Below are the work function and maximum atomic spin moment of 6 films that contain iron. Each value comes from an MS2 calculation carried out in GPAW 26.7.0. Before these calculations, the structures were relaxed with PBEsol, which is not the method used for the values themselves.

| crystal | crystal structure | film | work function (eV) | max. spin moment of an atom (μB) |
|---|---|---|---|---|
| Ta2Fe7(001) | – | 13 Å, Ta at the surface | 4.90 | 2.494 |
| FeB(001) | Pnma | 5.9 Å | 4.66 | 2.265 |
| LaFe2BiP(101) | – | 7 Å, Bi at the surface | 4.32 | 2.122 |
| AlFe(110) | CsCl type | 10.1 Å | 4.60 | 2.283 |
| Fe2Au(111) | – | 7 Å, Fe at the surface | 4.49 | 3.172 |
| Fe2B(101) | I4/mcm | 4.8 Å | 4.29 | 2.632 |

At 4.90 eV, the work function of Ta2Fe7(001) is the largest in the table. At the other end stands Fe2B(101), whose work function of 4.29 eV is the smallest. The maximum atomic spin moment does not follow the work function in any clear way here.